## Computed formation energy, mean nearest-neighbour distance, estimated Vickers hardness and density of crystals that contain aluminium

The formation energy, mean nearest-neighbour distance, estimated Vickers hardness and density shown in the table for 14 crystals that contain aluminium are not measured but computed, using MACE-MPA-0 as implemented in MACE.

```
crystal	structure	formation energy (eV/atom)	mean nearest-neighbour distance (Å)	estimated Vickers hardness (GPa)	density (g/cm³)
AlIn2BSb4	P-4m2	0.121	2.623	2.79	5.275
AlIn4Sb2As3	R3m	-0.192	2.686	3.04	5.110
AlGa2In3Sb6	P31m	-0.133	2.728	3.23	5.220
AlGaIn2Sb2As2	Fmm2	-0.205	2.607	3.37	5.041
AlGaIn3As5	R3m	-0.284	2.558	3.48	4.983
AlGa2InSb4	Pm	-0.149	2.700	3.51	5.098
Al3InSbAs3	Cm	-0.329	2.524	4.21	4.303
AlIn2P2N	Pm	-0.232	2.239	4.71	4.605
Al5BAs6	P3m1	-0.284	2.384	4.85	3.731
Al3In2As2P3	Cm	-0.422	2.433	5.19	3.855
Al2SbP	P-4m2	-0.326	2.475	5.20	3.467
Al3Ga4As6P	I-4m2	-0.426	2.459	5.41	4.315
AlGaInP3	Cm	-0.406	2.418	6.01	3.708
AlIn3N4	P3m1	-0.261	2.073	8.88	6.021
```

A general trend links the two properties, in that a larger mean nearest-neighbour distance usually comes with a lower estimated Vickers hardness. A counterexample is provided by Al3Ga4As6P, whose mean nearest-neighbour distance of 2.459 Å is larger than the 2.239 Å of AlIn2P2N, while its estimated Vickers hardness (5.41 GPa) is nevertheless higher than the 4.71 GPa of AlIn2P2N. Another case runs against the tendency too. The mean nearest-neighbour distance of AlGa2In3Sb6 is larger than that of AlIn2BSb4, 2.728 Å as against 2.623 Å, but AlGa2In3Sb6 shows a higher estimated Vickers hardness, 3.23 GPa as opposed to 2.79 GPa. The two ends of the table in estimated Vickers hardness are AlIn3N4, with 8.88 GPa, and AlIn2BSb4, with 2.79 GPa, the former having the highest estimated Vickers hardness and the latter the lowest estimated Vickers hardness.

Whether all of these crystals can be made is not something calculations of this kind can show, and a number of them exist only on paper.